Calculations with MACE-MPA-0, run in MACE, supply the volume per atom and formation energy of the 19 crystals of 5 elements in the table.

```
crystal         structure  volume per atom (Å³)  formation energy (eV/atom)
SrCaZrHfO6          F-43m                 14.29                     −3.3753
Sr3LaTaAl3O12        Amm2                 11.82                     −3.1567
BaZrHfSnO6            I-4                 14.62                     −3.0014
BaTiAlBO6              R3                 13.49                     −2.9650
Ba3SrZr2Sn2O12       I4mm                 14.87                     −2.8531
SrCaTiSnO6            I-4                 12.56                     −2.8200
Na2ZrAlBO6            R3m                 13.03                     −2.6261
Si4GeSn2CO16           C2                 14.96                     −2.1691
KLaRuSnO6           F-43m                 13.17                     −1.9233
BaSrCa2Sb2O          Imm2                 29.99                     −1.6224
Y4Sc2AlInN8            Pm                 12.93                     −1.3786
Na2LiC3N3O3            Cm                 14.27                     −1.0941
NaLiTaNbS6             R3                 21.12                     −0.8884
ScGeBiTe2Se2         Pmm2                 29.71                     −0.5823
Cs3Zr3Cu2AuN6        C222                 21.09                     −0.4127
Sn4Pb6Te6SeS3          C2                 31.58                     −0.4027
Sc2Nb2Al3GaSb4         Cm                 19.92                     −0.2690
Ge2BiSbTe2Se3          Cm                 30.24                     −0.1935
Sc2GaInCd2C4        I-42m                 16.67                      0.7200
```

The table shows a tendency for the formation energy to increase along with the volume per atom. BaZrHfSnO6 and Y4Sc2AlInN8 run against this trend: BaZrHfSnO6 has the larger volume per atom (14.62 Å³ against 12.93 Å³), yet its formation energy is lower, −3.0014 eV/atom against −1.3786 eV/atom.

The formation energy ranges from −3.3753 eV/atom for SrCaZrHfO6 to 0.7200 eV/atom for Sc2GaInCd2C4. Averaged over the 11 crystals that contain oxygen, the formation energy comes to −2.5097 eV/atom, compared with −0.4259 eV/atom for the rest.